Density, mean nearest-neighbour distance and band gap in crystals of space group Pna2_1, computed values

Calculated values only: density, mean nearest-neighbour distance and band gap of 9 crystals of space group Pna2_1, obtained with VASP at the PBE level.

| crystal | density (g/cm³) | mean nearest-neighbour distance (Å) | band gap (eV) |
|---|---|---|---|
| MgSiSb2 | 3.95 | 2.6568 | 0.732 |
| LiInS2 | 3.30 | 2.4641 | 2.219 |
| MgSiAs2 | 3.47 | 2.4343 | 1.381 |
| MgSiP2 | 2.23 | 2.3251 | 1.840 |
| GaInO3 | 6.96 | 2.0242 | 1.421 |
| NaGaO2 | 3.77 | 1.9803 | 2.838 |
| InAlN2 | 5.40 | 1.9700 | 1.516 |
| MgGeN2 | 4.30 | 1.9292 | 2.635 |
| MgSiN2 | 3.08 | 1.8355 | 3.993 |

Of all entries, MgSiN2 has the largest band gap (3.993 eV) and MgSiSb2 the smallest (0.732 eV). A larger mean nearest-neighbour distance tends to come with a smaller band gap in this set. Not every pair fits. LiInS2 has 2.4641 Å for the mean nearest-neighbour distance and GaInO3 has 2.0242 Å, but the band gap of LiInS2 (2.219 eV) is larger than that of GaInO3 (1.421 eV). With mean nearest-neighbour distances of 1.9803 Å and 1.9700 Å, NaGaO2 and InAlN2 are close, but their band gaps of 2.838 eV and 1.516 eV are not. Splitting the table, the 3 crystals that contain nitrogen give a mean band gap of 2.715 eV, and the remaining ones 1.738 eV. Usually PBE gives band gaps below the measured ones. Usually PBE overestimates volumes a little, so the densities are a little low.